### Computed defect formation energy, maximum shift of a host atom and outward shift of the neighbours of zinc vacancies

For 12 zinc vacancies, defect formation energy, maximum shift of a host atom and outward shift of the neighbours were computed with PBE, using VASP, and are collected below.

| crystal | crystal structure | defect | defect formation energy (eV) | max. shift of a host atom (Å) | mean outward shift of neighbours (Å) |
|---|---|---|---|---|---|
| Mg2Zn5O7 | R3m | Zn vacancy (site 1 of 5), cell of 41 atoms | 5.5 | 0.3 | 0.261 |
| ZnO | zinc blende | Zn vacancy, cell of 31 atoms | 5.3 | 0.2 | 0.208 |
| MgZn3O4 | P3m1 | Zn vacancy (site 2 of 3), cell of 31 atoms | 5.3 | 0.3 | 0.189 |
| ZnSiH6 | Imma | Zn vacancy, cell of 31 atoms | 2.7 | 0.4 | 0.139 |
| Zn4CdS5 | R3m | Zn vacancy (site 4 of 4), cell of 29 atoms | 4.0 | 0.1 | 0.011 |
| ZnBe3O4 | Amm2 | Zn vacancy, cell of 31 atoms | 4.6 | 0.2 | -0.007 |
| Ti2Zn | I4/mmm | Zn vacancy, cell of 26 atoms | 1.6 | 0.1 | -0.009 |
| ZnInAg6 | P4/mmm | Zn vacancy, cell of 31 atoms | 0.8 | 0.0 | -0.013 |
| Ta4Zn5 | I4/mmm | Zn vacancy (14-fold site), cell of 26 atoms | 1.8 | 0.2 | -0.035 |
| Zn2CdS3 | R3 | Zn vacancy (site 2 of 2), cell of 23 atoms | 4.1 | 0.1 | -0.037 |
| Mg2ZnCu3 | R-3m | Zn vacancy, cell of 23 atoms | 1.2 | 0.1 | -0.066 |
| Zn5Se4S | R3m | Zn vacancy (site 5 of 5), cell of 29 atoms | 3.1 | 0.1 | -0.124 |

There is a general tendency for a higher defect formation energy to come with a larger outward shift of the neighbours. An exception is the Zn vacancy in Zn5Se4S against the Zn vacancy in ZnInAg6. Its defect formation energy is higher (3.1 eV against 0.8 eV), yet its outward shift of the neighbours is smaller (-0.124 Å against -0.013 Å).

Range of defect formation energy: from 0.8 eV for the Zn vacancy in ZnInAg6 up to 5.5 eV for the Zn vacancy in Mg2Zn5O7. The 4 crystals that contain oxygen have a mean defect formation energy of 5.2 eV, against 2.4 eV for the rest.

The defects are neutral, and their energies are for atoms exchanged with the pure elements.